Crystals of two elements: computed entropy at 298 K, Debye temperature, shear modulus and heat capacity at 300 K

Here are 11 crystals of two elements. For each one we give the entropy at 298 K, Debye temperature, shear modulus and heat capacity at 300 K, calculated with LDA in VASP 6.6.1.

\begin{tabular}{lrrrr}
\hline
crystal & entropy at 298 K (J/(K·mol of atoms)) & elastic Debye temperature (K) & shear modulus (GPa) & isobaric heat capacity at 300 K (J/(K·mol of atoms)) \\
\hline
SrHg (CsCl type) & 53.20 & 165 & 19 & 26 \\
CaLa (P4/mmm) & 51.78 & 172 & 12 & 26 \\
CaHg (CsCl type) & 46.83 & 203 & 26 & 25 \\
CaTl (CsCl type) & 47.04 & 197 & 24 & 25 \\
AuPd (P4/mmm) & 39.27 & 246 & 54 & 25 \\
CaPd (CsCl type) & 41.16 & 228 & 21 & 25 \\
CuI (zinc blende) & 43.05 & 196 & 18 & 25 \\
MgS (rock salt) & 24.67 & 590 & 58 & 23 \\
GaP (zinc blende) & 25.82 & 443 & 56 & 22 \\
BePd (CsCl type) & 23.65 & 439 & 75 & 22 \\
MgB2 (P6/mmm) & 11.10 & 1078 & 131 & 16 \\
\hline
\end{tabular}

Of all crystals here, MgB2 has the highest Debye temperature: 1078 K. SrHg has the lowest Debye temperature: 165 K. In most cases a higher Debye temperature goes with a lower entropy at 298 K. Compare CaHg with CuI. The Debye temperature is 203 K for CaHg and 196 K for CuI. By the tendency, you would expect the opposite of what we find: the entropy at 298 K of CaHg is higher, 46.83 J/(K·mol of atoms) against 43.05 J/(K·mol of atoms).